The table lists 6 crystals of three elements with their Poisson's ratio, effective electron mass and minimum optical phonon frequency. We calculate all values with PW91 in SIESTA 5.4.2.

```
crystal          Poisson's ratio  electron mass (mₑ)  min. optical phonon at Γ (cm⁻¹)
LiBiTe2 (R-3m)              0.24                0.16                            55.01
CaGa2Se4 (I-4)              0.29                0.25                            71.32
AlInO3 (R-3c)               0.28                0.27                          -114.52
ZrGeO4 (Cmmm)               0.29                0.33                           104.65
Na3LiI4 (P-43m)             0.48                0.35                           -27.85
ScInO3 (R3c)                0.32                0.39                           130.91
```

LiBiTe2 shows the lowest Poisson's ratio, 0.24. Na3LiI4 shows the highest, 0.48. The Poisson's ratio and the effective electron mass tend to rise together. A higher Poisson's ratio usually goes with a larger effective electron mass. AlInO3 has a Poisson's ratio of 0.28 and an effective electron mass of 0.27 mₑ. CaGa2Se4 has a higher Poisson's ratio, 0.29. Its effective electron mass, 0.25 mₑ, is nonetheless smaller. This pair goes against the trend. In this table, a negative frequency marks an imaginary phonon mode. Such a mode means the structure is not stable in this form.